This table gives the elastic constant C11, shear modulus and lattice parameter a of 9 crystals with the Heusler structure as calculated with PET-OMat-S in UPET. The mean atomic mass in the table is not a calculated result but follows directly from the formula.

<table>
<tr><th>crystal</th><th>mean atomic mass (u)</th><th>C11 (GPa)</th><th>shear modulus (GPa)</th><th>a (Å)</th></tr>
<tr><td>Al2RhOs</td><td>86.8</td><td>369.99</td><td>121.24</td><td>6.02</td></tr>
<tr><td>NbWMo2</td><td>117.2</td><td>419.51</td><td>102.54</td><td>6.40</td></tr>
<tr><td>Cr2CoRh</td><td>66.5</td><td>296.00</td><td>87.35</td><td>5.89</td></tr>
<tr><td>NbRuMo2</td><td>96.5</td><td>320.87</td><td>81.83</td><td>6.34</td></tr>
<tr><td>CrCo2Si</td><td>49.5</td><td>263.96</td><td>81.44</td><td>5.64</td></tr>
<tr><td>Ti2AlMo</td><td>54.7</td><td>191.87</td><td>46.57</td><td>6.35</td></tr>
<tr><td>Mn2FeSn</td><td>71.1</td><td>142.83</td><td>30.26</td><td>6.15</td></tr>
<tr><td>MgAlAg2</td><td>66.8</td><td>89.34</td><td>25.56</td><td>6.52</td></tr>
<tr><td>Ni2AuSn</td><td>108.3</td><td>149.02</td><td>21.83</td><td>6.19</td></tr>
</table>

The highest elastic constant C11 in this set belongs to NbWMo2 (419.51 GPa) and the lowest to MgAlAg2 (89.34 GPa). As a rule, where the elastic constant C11 is higher, the shear modulus is higher too. The tendency does not hold for NbWMo2 compared with Al2RhOs. With 419.51 GPa its elastic constant C11 is higher than the 369.99 GPa of Al2RhOs, while its shear modulus of 102.54 GPa is lower than 121.24 GPa.